**Crystals of space group P-43m that contain phosphorus: bulk modulus, Young's modulus and lattice parameter a**

The table below lists the bulk modulus, Young's modulus and lattice parameter a of 11 crystals of space group P-43m that contain phosphorus, all calculated with GFN1-xTB in tblite.

```
crystal,bulk modulus (GPa),Young's modulus (GPa),a (Å)
In4P3N,67.38,66.0,5.7875
Al4SbP3,72.54,81.7,5.6125
Al4As3P,68.43,79.5,5.5653
Al4AsP3,69.65,91.6,5.5549
GaB3P4,123.64,195.1,4.8905
AlB3P4,123.96,190.7,4.8584
B4SbP3,148.73,273.6,4.7103
B4As3P,156.42,305.1,4.6790
B4AsP3,158.91,311.7,4.6111
B4P3N,195.59,376.8,4.3569
B4PN3,292.71,566.7,3.8944
```

- Of all the crystals listed, B4PN3 has the highest bulk modulus, 292.71 GPa, while In4P3N has the lowest, 67.38 GPa.
- Now compare bulk modulus with Young's modulus. On the whole, the crystals with a higher bulk modulus are also the ones whose Young's modulus is higher.
- Compare Al4SbP3 and Al4AsP3. Al4SbP3 has the higher bulk modulus, 72.54 GPa against 69.65 GPa. But its Young's modulus, 81.7 GPa, is lower than the 91.6 GPa of Al4AsP3.
- Splitting the table helps here. The 7 crystals that contain boron average 171.42 GPa in bulk modulus, while the rest average 69.50 GPa.